The table gives the Fermi velocity, Debye temperature and shear modulus of 6 crystals of space group I4/mmm, all of which I computed at the r2SCAN level using GPAW 26.7.0.

```
crystal  mean Fermi velocity (×10⁵ m/s)  elastic Debye temperature (K)  shear modulus (GPa)
Au                                 14.6                            136                 20.2
Al2Cu                              11.8                            350                 29.0
CoGe2                               5.4                            299                 37.2
NbAs2                               8.4                            441                 93.7
NbP2                                8.7                            574                106.5
NbGe2                               7.5                            509                125.6
```

I observe a tendency for the shear modulus to increase along with the Debye temperature, with some exceptions. An exception: Al2Cu has a higher Debye temperature than CoGe2 (350 K against 299 K), yet its shear modulus of 29.0 GPa is lower than the 37.2 GPa of CoGe2. Among the crystals, 3 contain niobium. Their mean Debye temperature is 508 K, compared with 262 K for the others.